Bulk modulus and effective electron mass of crystals of space group I-4

This table gathers calculated bulk modulus and effective electron mass for 11 crystals of space group I-4. The calculations were done in the unnamed plane-wave code with PBEsol.

| crystal | bulk modulus (GPa) | electron mass (mₑ) |
|---|---|---|
| Ga2CdSe4 | 36.6 | 0.13 |
| Cd2SiSnP4 | 72.8 | 0.11 |
| HfZn4SiO8 | 122.7 | 0.33 |
| Mg2SiSnN4 | 151.0 | 0.26 |
| Li2InBS4 | 51.5 | 0.41 |
| Mg4ZrGeO8 | 94.2 | 0.39 |
| Cd4HgS5 | 61.2 | 0.08 |
| InTlTeS4 | 18.5 | 0.35 |
| BeAg2SnS4 | 70.8 | 0.16 |
| In5AsP4 | 64.5 | 0.03 |
| Mg2GeSnAs4 | 53.7 | 0.06 |

Of the crystals in the table, Mg2SiSnN4 has the highest bulk modulus, at 151.0 GPa, and InTlTeS4 has the lowest bulk modulus, at 18.5 GPa. We see no clear link between the effective electron mass and the bulk modulus among these crystals. The mean bulk modulus is 115.5 GPa for the 3 crystals that contain silicon and 56.4 GPa for those that do not.